# Table of longitudinal speed of sound, volume per atom and Debye temperature for crystals that contain copper

For 18 crystals that contain copper, the longitudinal speed of sound, volume per atom and Debye temperature were calculated with r2SCAN using the unnamed plane-wave code. The results are given in the table.

```
crystal,structure,longitudinal speed of sound (km/s),volume per atom (Å³),elastic Debye temperature (K)
InCuSe2,I-42d,4.0,24.6,232.4
Cu2HgSnTeSeS2,Cm,3.8,24.3,216.7
In2Cu2Se3S,C2,4.2,23.7,245.3
InCuSeS,Pmm2,4.4,22.8,256.7
ZnCu2GeSe4,I-42m,4.4,21.8,277.9
FeCu3Se4,P-43m,3.2,21.1,214.2
ErYCu2,Heusler,4.0,20.3,266.1
CuSe,zinc blende,4.0,20.1,177.3
Cu2S,Pn-3m,4.1,19.7,77.5
Zr2Ti2CuAg,P4mm,5.0,18.2,319.5
CuSnPF,P4/mmm,4.8,17.2,340.6
Sc3CoCu2,P-3m1,5.5,16.2,374.7
Al3CuIr,P3m1,5.9,15.2,454.8
TiAlCu,P3m1,5.9,14.6,430.3
AlCuIrRu,P4mm,5.5,13.1,413.6
CuIr,P4/mmm,4.7,13.1,307.7
Al2NiCu,P4/mmm,6.6,12.3,513.2
AlCu3,Cu3Au type,5.4,12.1,386.3
```

With 6.6 km/s, the longitudinal speed of sound of Al2NiCu is the highest in the set. With 3.2 km/s, that of FeCu3Se4 is the lowest. Crystals with a higher longitudinal speed of sound tend to have a higher Debye temperature, although not without exception. Compared with Cu2HgSnTeSeS2, Cu2S has a higher longitudinal speed of sound (4.1 km/s against 3.8 km/s) and nevertheless a lower Debye temperature (77.5 K against 216.7 K). A mean longitudinal speed of sound of 5.9 km/s is found for the 5 crystals that contain aluminium, and one of 4.3 km/s for the rest.